**Results for crystals of space group P3m1: density, mean nearest-neighbour distance and minimum direct gap**

Scope: 17 crystals of space group P3m1. Quantities: density, mean nearest-neighbour distance and minimum direct gap. Method: LDA, run in GPAW 26.7.0. The column for mean atomic mass follows directly from each formula and involves no calculation of the crystal.

| crystal | density (g/cm³) | mean nearest-neighbour distance (Å) | mean atomic mass (u) | minimum direct gap (eV) |
|---|---|---|---|---|
| W2Te3Se | 10.12 | 2.6335 | 138.24 | 1.004 |
| Cd3Te2Se | 6.06 | 2.6802 | 111.90 | 0.194 |
| MgCdHgSe3 | 5.94 | 2.5770 | 95.70 | 0.206 |
| Mo2TeSeS2 | 6.73 | 2.4753 | 77.10 | 0.593 |
| PtSnS4 | 6.18 | 2.4576 | 73.67 | 1.345 |
| AlInAs2 | 4.91 | 2.4812 | 72.91 | 0.587 |
| Ga4Se3S | 4.99 | 2.4092 | 68.48 | 0.860 |
| ZnCd3S4 | 4.92 | 2.4129 | 66.36 | 1.108 |
| Be2AsI | 4.41 | 2.2385 | 54.96 | 1.961 |
| Zn8SeS7 | 4.55 | 2.2949 | 51.65 | 1.620 |
| AlGaInP3 | 3.91 | 2.3765 | 50.74 | 1.111 |
| AlIn2N3 | 6.19 | 1.9986 | 49.77 | 0.447 |
| Mg8Te2Se3S3 | 3.19 | 2.5005 | 48.92 | 1.324 |
| Y2AlInN4 | 5.23 | 2.0635 | 46.96 | 1.282 |
| Al3Ga3AsP5 | 3.52 | 2.3628 | 43.33 | 1.384 |
| Si3Ge | 3.21 | 2.3544 | 39.22 | 0.641 |
| Al5GaN6 | 3.81 | 1.8903 | 24.06 | 3.638 |

The mean nearest-neighbour distance and the mean atomic mass tend to rise together. Where the mean nearest-neighbour distance is larger, the mean atomic mass is mostly higher. The tendency does not hold for Mg8Te2Se3S3 and Ga4Se3S. Although Mg8Te2Se3S3 has the larger mean nearest-neighbour distance, 2.5005 Å against 2.4092 Å, its mean atomic mass of 48.92 u is lower than the 68.48 u of Ga4Se3S. The extremes of mean nearest-neighbour distance are 2.6802 Å for Cd3Te2Se and 1.8903 Å for Al5GaN6.